# Crystals of space group P-3m1 compared by mean nearest-neighbour distance and effective hole mass

Values for mean nearest-neighbour distance and effective hole mass of 13 crystals of space group P-3m1 come from PBEsol calculations run in GPAW 26.7.0.

```
crystal,mean nearest-neighbour distance (Å),hole mass (mₑ)
Mg2SiO4,1.78,3.181
LuYAl2O6,1.93,1.223
Hf2GeO6,2.10,0.967
Hf2TiO6,2.11,0.699
Sr3ZrTi2O9,2.12,1.186
YScO3,2.18,1.110
LaScO3,2.21,3.476
Ba3ZrSn2O9,2.24,1.080
Ba3ZrHf2O9,2.26,1.166
La2SeO2,2.53,0.957
LiGaSe2,2.63,0.397
CaCd2P2,2.67,0.173
CaMg2Sb2,2.91,0.211
```

LaScO3 tops the table in effective hole mass with 3.476 mₑ, while CaCd2P2 sits at the bottom with 0.173 mₑ. The effective hole mass and the mean nearest-neighbour distance tend to move in opposite directions: larger effective hole mass, smaller mean nearest-neighbour distance. Compare Ba3ZrHf2O9 and Hf2TiO6: the effective hole mass of Ba3ZrHf2O9 is larger (1.166 mₑ against 0.699 mₑ), while its mean nearest-neighbour distance is larger (2.26 Å against 2.11 Å). Mean effective hole mass: 1.504 mₑ for the 10 crystals that contain oxygen, 0.260 mₑ for the others.